Listed below are the surface energy, mean nearest-neighbour distance and work function of 14 films that contain hafnium, as obtained from calculations at the PBE level with Quantum ESPRESSO 7.5.

| crystal | crystal structure | film | surface energy (J/m²) | mean nearest-neighbour distance (Å) | work function (eV) |
|---|---|---|---|---|---|
| HfTi4N5(001) | I4/m | 6.5 Å | 1.271 | 2.071 | 2.759 |
| Zr2Hf3N5(100) | C2/m | 4.7 Å | 2.451 | 2.075 | 3.909 |
| Hf3NbN4(100) | C2/m | 5.2 Å | 2.765 | 2.105 | 4.169 |
| HfMoN2(11-20) | P-6m2 | 8.9 Å | 2.032 | 2.123 | 4.021 |
| HfTiN(010) | Pmn2_1 | 10.4 Å | 2.691 | 2.134 | 3.712 |
| ZrHfN2(11-20) | P-6m2 | 6.3 Å | 2.394 | 2.138 | 3.813 |
| Hf3TiC2N2(110) | P4mm | 9.1 Å | 1.397 | 2.160 | 3.028 |
| Hf2Ta3C5(110) | I4/mmm | 4.5 Å | 1.794 | 2.194 | 3.130 |
| HfNbCN(110) | P4/mmm | 11.2 Å | 1.451 | 2.194 | 3.180 |
| Hf4N3(100) | I4/mmm | 9.1 Å | 1.562 | 2.207 | 2.925 |
| HfN(110) | rock salt | 4.8 Å | 2.737 | 2.220 | 3.714 |
| ZrHfSi4(010) | Amm2 | 5.5 Å | 1.978 | 2.536 | 4.481 |
| ZrHfSi2(010) | P2_1/m | 3.8 Å | 1.887 | 2.577 | 3.929 |
| ZrHf(11-20) | WC type | 9.7 Å | 1.738 | 3.046 | 3.164 |

- On the whole, a higher surface energy is accompanied by a larger work function.
- HfN(110) and ZrHfSi4(010) go against this tendency. HfN(110) has the higher surface energy of the two (2.737 J/m² against 1.978 J/m²). Yet its work function is smaller: 3.714 eV against 4.481 eV.
- Averaged over the 3 crystals that contain carbon, the surface energy is 1.547 J/m². The remaining crystals average 2.137 J/m².
- With a surface energy of 2.765 J/m², Hf3NbN4(100) stands at the top of the set. HfTi4N5(001) stands at the bottom, with 1.271 J/m².